Calculations with PBEsol in GPAW supply the surface energy, minimum direct gap, ionisation energy and electron affinity of 10 films that contain lithium, and the table collects the results.

```
crystal            crystal structure    film  surface energy (J/m²)  minimum direct gap (eV)  ionisation energy (eV)  electron affinity (eV)
LiC(010)                        Immm   4.8 Å                  0.855                      3.4                   5.969                    2.58
Li4PH(001)                    I4_1/a  15.1 Å                  0.732                      1.4                   3.398                    2.16
Li3Sb(110)                     Fm-3m  11.5 Å                  0.635                      0.9                   4.003                    3.13
LiGaS2(10-10)                  P-3m1  15.3 Å                  0.527                      1.5                   6.298                    4.95
LiGaSe2(110)                   I-42d   6.2 Å                  0.467                      2.3                   5.929                    3.59
Li2AlAuAs2(11-20)                R3m   4.3 Å                  0.391                      1.8                   4.619                    2.85
LiCuS2(100)                     Pnnm   8.8 Å                  0.336                      0.9                   5.794                    5.16
LiSbTe2(100)                 P-42_1m   7.3 Å                  0.286                      0.9                   5.072                    4.25
LiAgCl2(10-10)                  R-3m   5.4 Å                  0.217                      2.5                   6.000                    3.53
LiCl(001)                  rock salt   5.1 Å                  0.157                      5.9                   7.132                    1.31
```

A general trend links the two properties, in that a higher ionisation energy usually comes with a larger minimum direct gap. Compare LiGaS2(10-10) with LiC(010): LiGaS2(10-10) has the higher ionisation energy, 6.298 eV against 5.969 eV, while its minimum direct gap of 1.5 eV is smaller than the 3.4 eV of LiC(010).